### Formation energy and minimum direct gap of crystals that contain lithium

Values: formation energy and minimum direct gap of 11 crystals that contain lithium, obtained from PBE calculations run in VASP 6.6.1. Unlike the other columns, the mean atomic mass is fixed by the formula.

\begin{tabular}{lrrr}
\hline
crystal & formation energy (eV/atom) & minimum direct gap (eV) & mean atomic mass (u) \\
\hline
CsLiBr2 (P4/nmm) & -1.76 & 4.43 & 74.9 \\
Na3LiFe4Se8 (P1) & -0.57 & 0.49 & 58.2 \\
NaLiTa2O6 (Amm2) & -2.64 & 2.90 & 48.8 \\
Li2HfO3 (C2/c) & -2.84 & 4.46 & 40.1 \\
K5LiS6 (Amm2) & -0.88 & 1.74 & 32.9 \\
Li2Nb2ZnO7 (I4/mmm) & -2.18 & 1.21 & 31.4 \\
BaLi2MgP2O8 (P-3) & -2.64 & 5.75 & 26.1 \\
Li8Se3O (Pm-3m) & -1.31 & 2.45 & 25.7 \\
LiNiClO6 (P312) & -0.24 & 1.25 & 21.9 \\
KLiSO4 (P6\_3) & -1.93 & 5.43 & 20.3 \\
LiPC2O6 (R32) & -1.24 & 2.76 & 15.8 \\
\hline
\end{tabular}

BaLi2MgP2O8 has the largest minimum direct gap in the table, 5.75 eV, and Na3LiFe4Se8 the smallest, 0.49 eV. Crystals with a higher formation energy mostly have a smaller minimum direct gap. Compare LiPC2O6 and Li2Nb2ZnO7: the formation energy is -1.24 eV/atom against -2.18 eV/atom, so higher for LiPC2O6, but the minimum direct gap of LiPC2O6, 2.76 eV, is larger than the 1.21 eV of Li2Nb2ZnO7.